I ran r2SCAN calculations in VASP for 11 films with (100) faces, and the table gives the resulting electron affinity and band gap. The geometries came from an earlier relaxation with PBEsol.

```
crystal        crystal structure                     film  electron affinity (eV)  band gap (eV)
SiGe(100)                   C2/m         12.8 Å, H-capped                    3.59           1.10
LiBiTeSe(100)             Pmn2_1                    8.9 Å                    4.17           0.97
GeO2(100)               P4_12_12                    9.9 Å                    4.85           3.86
HfO2(100)               P4_2/nmc                    7.1 Å                    1.81           4.24
GaInAs2(100)                   –  12 Å, As at the surface                    3.93           1.30
CsHF2(100)                I4/mcm                   15.3 Å                    0.67           7.25
TeSe5(100)                    C2                   15.8 Å                    5.18           0.54
SnO2(100)                      –   11 Å, O at the surface                    6.42           1.15
IrSbTe(100)               Pca2_1                   16.0 Å                    4.57           0.39
ZrO2(100)                 Pca2_1                    7.9 Å                    3.58           4.06
Rb2CdCl4(100)             I4/mmm                    5.2 Å                    2.43           4.26
```

The electron affinity and the band gap tended to move in opposite directions: where the electron affinity was larger, the band gap was mostly smaller. GeO2(100) and SiGe(100) did not fit this. The electron affinity of GeO2(100) was larger (4.85 eV against 3.59 eV), but its band gap was larger, 3.86 eV against 1.10 eV.